**Crystals that contain arsenic compared by Young's modulus and entropy at 298 K**

The values in the following table, the Young's modulus and entropy at 298 K of 11 crystals that contain arsenic, were obtained from PET-OMAD-S calculations in UPET 0.3.1.

| crystal | structure | Young's modulus (GPa) | entropy at 298 K (J/(K·mol of atoms)) |
|---|---|---|---|
| Mg6SbAs3 | Cm | 49 | 34.1 |
| BaLiAs | P-6m2 | 51 | 37.0 |
| In2AsP | P3m1 | 70 | 36.1 |
| Ga2InSbAs2 | I-4m2 | 72 | 37.7 |
| Al4SbAs2P | R3m | 85 | 27.7 |
| Al2InAsP2 | I-4m2 | 89 | 27.6 |
| Al4AsP3 | P3m1 | 101 | 23.6 |
| Ga2AsP | P-4m2 | 103 | 30.4 |
| Y2AsPO8 | I-4m2 | 154 | 17.7 |
| Nb2Fe2SbAs | P-4m2 | 206 | 27.9 |
| AlBAsN | R3m | 220 | 14.4 |

Crystals with a higher entropy at 298 K tend to have a lower Young's modulus. Not every pair fits, however. Compared with Mg6SbAs3, Ga2InSbAs2 has the higher entropy at 298 K, 37.7 J/(K·mol of atoms) against 34.1 J/(K·mol of atoms), and still its Young's modulus of 72 GPa is higher than the 49 GPa of Mg6SbAs3. Another counterexample follows from comparing Nb2Fe2SbAs with Al4AsP3. Although the entropy at 298 K of Nb2Fe2SbAs is higher (27.9 J/(K·mol of atoms) against 23.6 J/(K·mol of atoms)), the Young's modulus of Nb2Fe2SbAs is higher, with 206 GPa compared with 101 GPa for Al4AsP3. The comparison of Al4SbAs2P with Nb2Fe2SbAs shows that a similar entropy at 298 K (27.7 J/(K·mol of atoms) and 27.9 J/(K·mol of atoms)) does not imply a similar Young's modulus (85 GPa and 206 GPa).